The table below lists the mean nearest-neighbour distance and band gap of 20 sheets that contain bismuth. All values were calculated with rev-vdW-DF2 in VASP 6.6.1.

| crystal | form | mean nearest-neighbour distance (Å) | band gap (eV) |
|---|---|---|---|
| SnBiSbTe4 | parallel, Te over Sb | 3.10 | 0.529 |
| Bi3SbTe6 | single layer | 3.07 | 0.868 |
| Bi2Te2Se | single layer | 3.03 | 1.044 |
| GeBi2Te3Se | turned 180°, Te over Se | 3.00 | 0.000 |
| Bi2Sb2Te5S | 2 layers | 2.99 | 0.416 |
| BiSb5Te7Se2 | 2 layers | 2.99 | 0.325 |
| GeBi2Te2Se2 | 2 layers | 2.94 | 0.000 |
| SnBiSbSe4 | single layer | 2.90 | 0.537 |
| BiSbTe2S | single layer | 2.90 | 1.016 |
| In2BiAs | 2 layers | 2.89 | 0.000 |
| BiSbSe3 | 2 layers | 2.88 | 0.360 |
| GeSnBi4Se8 | single layer | 2.84 | 0.000 |
| GeBi2Se4 | 2 layers | 2.84 | 0.000 |
| BiSb3Se6 | single layer | 2.83 | 0.600 |
| GeBiSbSe4 | single layer | 2.80 | 0.000 |
| MnBi2S4 | single layer | 2.67 | 0.894 |
| BiBrO | single layer | 2.62 | 2.426 |
| CrBiS2Br2 | 2 layers | 2.59 | 0.000 |
| AgBiP2Se6 | single layer | 2.35 | 1.364 |
| MoBiN3 | single layer | 1.96 | 0.187 |

Averaged over the 5 crystals that contain germanium, the band gap was 0.000 eV, compared with 0.704 eV for the remaining crystals. No clear relation between the band gap and the mean nearest-neighbour distance was evident in this table.